Calculated Debye temperature, bulk modulus and mean nearest-neighbour distance for crystals that contain phosphorus

All values in the following table come from PBE calculations in CP2K and give the Debye temperature, bulk modulus and mean nearest-neighbour distance of 13 crystals that contain phosphorus.

```
crystal    structure  elastic Debye temperature (K)  bulk modulus (GPa)  mean nearest-neighbour distance (Å)
BPO4             I-4                            695                59.9                                 1.49
AlBPN         Pmc2_1                            808               158.3                                 1.79
GaBPN           P3m1                            751               154.7                                 1.79
B2SbP          P-4m2                            639               122.3                                 2.08
InPS4            I-4                            222                18.1                                 2.14
NiP2            C2/c                            524               107.5                                 2.21
Al4BiP3         Amm2                            377                65.8                                 2.43
Al2GaSbP2       P3m1                            376                63.6                                 2.44
Ca3PN          Pm-3m                            539                63.0                                 2.56
GaIn2Sb2P       P3m1                            230                44.9                                 2.66
In3SbP2        I-4m2                            242                49.5                                 2.66
CaCd2P2        P-3m1                            314                56.9                                 2.71
InP        NiAs type                            242                70.6                                 2.79
```

- The bulk modulus and the Debye temperature broadly move together here, with a higher bulk modulus typically paired with a higher Debye temperature.
- InP and BPO4 break the pattern: InP has the higher bulk modulus of the two (70.6 GPa versus 59.9 GPa), and still its Debye temperature (242 K) is lower than that of BPO4 (695 K).
- The same happens with Al4BiP3 and Ca3PN: although the bulk modulus of Al4BiP3 is higher (65.8 GPa compared with 63.0 GPa), the Debye temperature of Al4BiP3 is lower, at 377 K against 539 K for Ca3PN.
- AlBPN shows the highest bulk modulus in this set, 158.3 GPa, and InPS4 the lowest, 18.1 GPa.

These results say nothing about whether every crystal listed here can be synthesised, and some are known only from calculations.